Computed shear modulus, elastic constant C12 and elastic constant C44 of crystals of two elements

For 16 crystals of two elements, the shear modulus, elastic constant C12 and elastic constant C44 were calculated with EAM in LAMMPS and collected in the table below.

```json
[
  {"crystal": "Fe2Ni5", "structure": "R-3m", "shear modulus (GPa)": 76.60, "C12 (GPa)": 121, "C44 (GPa)": 76.4},
  {"crystal": "Ni6Pt", "structure": "R-3m", "shear modulus (GPa)": 71.96, "C12 (GPa)": 133, "C44 (GPa)": 64.1},
  {"crystal": "Al2Cu", "structure": "I4/mcm", "shear modulus (GPa)": 55.38, "C12 (GPa)": 92, "C44 (GPa)": 60.1},
  {"crystal": "Ni2Pd", "structure": "I4/mmm", "shear modulus (GPa)": 54.15, "C12 (GPa)": 84, "C44 (GPa)": 82.4},
  {"crystal": "Ni2Pd", "structure": "P-6m2", "shear modulus (GPa)": 49.88, "C12 (GPa)": 121, "C44 (GPa)": 38.5},
  {"crystal": "FePd", "structure": "P-3m1", "shear modulus (GPa)": 47.08, "C12 (GPa)": 145, "C44 (GPa)": 38.1},
  {"crystal": "CoAg2", "structure": "I4/mmm", "shear modulus (GPa)": 47.02, "C12 (GPa)": 73, "C44 (GPa)": 67.5},
  {"crystal": "FePd", "structure": "NiAs type", "shear modulus (GPa)": 46.58, "C12 (GPa)": 157, "C44 (GPa)": 36.2},
  {"crystal": "Zr2Ta", "structure": "P3m1", "shear modulus (GPa)": 41.81, "C12 (GPa)": 105, "C44 (GPa)": 37.0},
  {"crystal": "Fe5Pd", "structure": "P-3m1", "shear modulus (GPa)": 40.51, "C12 (GPa)": 91, "C44 (GPa)": 37.4},
  {"crystal": "Co3Au5", "structure": "P4mm", "shear modulus (GPa)": 38.63, "C12 (GPa)": 137, "C44 (GPa)": 62.0},
  {"crystal": "Pd5Mo", "structure": "P-62m", "shear modulus (GPa)": 37.79, "C12 (GPa)": 149, "C44 (GPa)": 27.6},
  {"crystal": "Cu3Pd2", "structure": "R-3m", "shear modulus (GPa)": 37.36, "C12 (GPa)": 123, "C44 (GPa)": 33.7},
  {"crystal": "Au3Pd", "structure": "Cu3Au type", "shear modulus (GPa)": 33.55, "C12 (GPa)": 161, "C44 (GPa)": 50.3},
  {"crystal": "Ag4Au", "structure": "R-3m", "shear modulus (GPa)": 31.47, "C12 (GPa)": 91, "C44 (GPa)": 26.4},
  {"crystal": "Al3Cu4", "structure": "R-3m", "shear modulus (GPa)": 25.46, "C12 (GPa)": 66, "C44 (GPa)": 29.6}
]
```

- Where the shear modulus was higher, the elastic constant C44 was mostly higher too.
- An example that did not follow was FePd (NiAs type) against Au3Pd. The shear modulus was 46.58 GPa for FePd (NiAs type) and 33.55 GPa for Au3Pd, yet the elastic constant C44 of FePd (NiAs type) (36.2 GPa) was lower than that of Au3Pd (50.3 GPa).
- Averaged over the 4 crystals that contain nickel, the shear modulus was 63.15 GPa. For the remaining crystals the mean was 40.22 GPa.
- CoAg2 and FePd (NiAs type) showed that a similar shear modulus (47.02 GPa against 46.58 GPa) need not mean a similar elastic constant C44: they had 67.5 GPa and 36.2 GPa.
- Of all entries, Fe2Ni5 had the highest shear modulus, at 76.60 GPa, and Al3Cu4 the lowest, at 25.46 GPa.